Calculated defect formation energy and maximum shift of a host atom for carbon vacancies

For 18 carbon vacancies, defect formation energy and maximum shift of a host atom were computed with PBEsol, using VASP, and are collected below.

| crystal | crystal structure | defect | defect formation energy (eV) | max. shift of a host atom (Å) |
|---|---|---|---|---|
| C | I4_1/amd | C vacancy, −1% biaxial strain in the (001) plane, cell of 31 atoms | 6.62 | 0.10 |
| CdCO3 | R-3c | C vacancy, cell of 29 atoms | 6.47 | 1.16 |
| Si4PbC5 | I-4 | C vacancy (4-fold site), cell of 29 atoms | 4.60 | 0.05 |
| Si5SnC6 | Cm | C vacancy (site 3 of 6), cell of 35 atoms | 4.06 | 0.28 |
| Si4SnC5 | P3m1 | C vacancy (site 2 of 5), cell of 39 atoms | 3.69 | 0.17 |
| Si4GeSnC4 | R3m | C vacancy (site 2 of 4), cell of 29 atoms | 2.91 | 0.45 |
| SiSnC2 | P3m1 | C vacancy (next to 4 Si), cell of 31 atoms | 2.82 | 0.20 |
| Sc3C2F | P-3m1 | C vacancy, cell of 23 atoms | 1.54 | 0.08 |
| Ti2Si3C5 | R3m | C vacancy (site 4 of 5), cell of 39 atoms | 1.44 | 0.08 |
| NbSiC2 | R3m | C vacancy (next to 1 Nb and 3 Si), cell of 27 atoms | 1.40 | 0.33 |
| Si6GeC5 | Cm | C vacancy (site 1 of 5), cell of 23 atoms | 1.00 | 0.81 |
| SnC | zinc blende | C vacancy, cell of 31 atoms | 0.97 | 0.07 |
| TaSiC2 | P6_3mc | C vacancy (next to 1 Si and 3 Ta), cell of 31 atoms | 0.92 | 0.19 |
| MoSi4C5 | P3m1 | C vacancy (site 5 of 5), cell of 39 atoms | 0.78 | 0.20 |
| HfTaC2 | P4/mmm | C vacancy (next to 2 Hf and 4 Ta), cell of 31 atoms | 0.77 | 0.13 |
| HfTiCN | P4/mmm | C vacancy, cell of 31 atoms | 0.71 | 0.13 |
| W2C | P-31m | C vacancy (site 1 of 2), cell of 26 atoms | 0.48 | 0.05 |
| Al3InC3 | P-6m2 | C vacancy (4-fold site), cell of 27 atoms | -1.28 | 0.29 |

Knowing the defect formation energy of a crystal here says little about its maximum shift of a host atom. At the top of the range sits the C vacancy in C, with a defect formation energy of 6.62 eV. The C vacancy in Al3InC3 is at the bottom with -1.28 eV.

The defects are neutral, and their energies are for atoms exchanged with the pure elements.